For 11 crystals that contain cadmium, we calculated the density and volume per atom with PBE, using VASP 6.6.1, and collect the results in the following table. The mean atomic mass is given for reference. It depends only on the formula and was not computed.

<table>
<tr><th>crystal</th><th>structure</th><th>mean atomic mass (u)</th><th>density (g/cm³)</th><th>volume per atom (Å³)</th></tr>
<tr><td>Na2Cd</td><td>cubic Laves</td><td>52.8</td><td>2.8</td><td>30.8</td></tr>
<tr><td>RbCd</td><td>Fd-3m</td><td>98.9</td><td>3.9</td><td>42.6</td></tr>
<tr><td>Mg3Cd2S5</td><td>P1</td><td>45.8</td><td>4.0</td><td>19.2</td></tr>
<tr><td>CdS</td><td>P6_3mc</td><td>72.2</td><td>4.6</td><td>26.2</td></tr>
<tr><td>Be2CdO3</td><td>P4/mmm</td><td>29.7</td><td>5.6</td><td>8.8</td></tr>
<tr><td>MgCd2Se3</td><td>P-3m1</td><td>81.0</td><td>5.9</td><td>22.8</td></tr>
<tr><td>Cd2P</td><td>antifluorite</td><td>85.3</td><td>6.0</td><td>23.7</td></tr>
<tr><td>Cd3TeSe2</td><td>P6/mmm</td><td>103.8</td><td>6.1</td><td>28.4</td></tr>
<tr><td>Cd2HgTe3</td><td>P3m1</td><td>134.7</td><td>6.1</td><td>36.4</td></tr>
<tr><td>BaCd3Sn2</td><td>P6/mmm</td><td>118.7</td><td>6.6</td><td>29.9</td></tr>
<tr><td>CdBi3O</td><td>P4/mmm</td><td>151.1</td><td>8.8</td><td>28.4</td></tr>
</table>

At the two ends of the range in density are CdBi3O, with 8.8 g/cm³, and Na2Cd, with 2.8 g/cm³. Looking down the table, one sees that the density mostly follows the mean atomic mass: crystals with a higher mean atomic mass usually have a higher density. The trend does not hold for RbCd and Be2CdO3. Although RbCd has the higher mean atomic mass of the two (98.9 u against 29.7 u), its density is lower than that of Be2CdO3 (3.9 g/cm³ against 5.6 g/cm³). The lower density of RbCd comes from the room its atoms take up: the volume per atom is 42.6 Å³, while that of Be2CdO3 is 8.8 Å³. As density is mean atomic mass over volume per atom, this outweighs the heavier atoms of RbCd.

With PBE, volumes tend to come out slightly larger than measured, which makes the densities slightly too low.